CP2K 2026.2 was used with PBEsol to calculate lattice parameter a and formation energy. The calculations cover 9 crystals with the cubic perovskite structure. The table below gives the results. The column for mean atomic mass does not come from the calculations. It is derived from the formula of each crystal.

```
crystal,mean atomic mass (u),a (Å),formation energy (eV/atom)
SrZrO3,45,4.15,-3.3320
CsTiCl3,57,5.03,-1.7412
BaGeO3,52,3.95,-2.1582
CaGeO3,32,3.78,-2.2178
SrGeO3,42,3.85,-2.2517
RbMgF3,33,4.10,-3.2228
KGeI3,98,5.88,-0.9768
LaAlO3,43,3.79,-3.3471
BaTiS3,56,4.79,-1.7565
```

The lattice parameter a is largest for KGeI3 (5.88 Å) and smallest for CaGeO3 (3.78 Å). The mean atomic mass and the lattice parameter a mostly rise together. Where the mean atomic mass is higher, the lattice parameter a is usually larger too. LaAlO3 and RbMgF3 are an example of an exception. Although the mean atomic mass of LaAlO3 is higher, at 43 u against 33 u, its lattice parameter a is smaller, at 3.79 Å against 4.10 Å.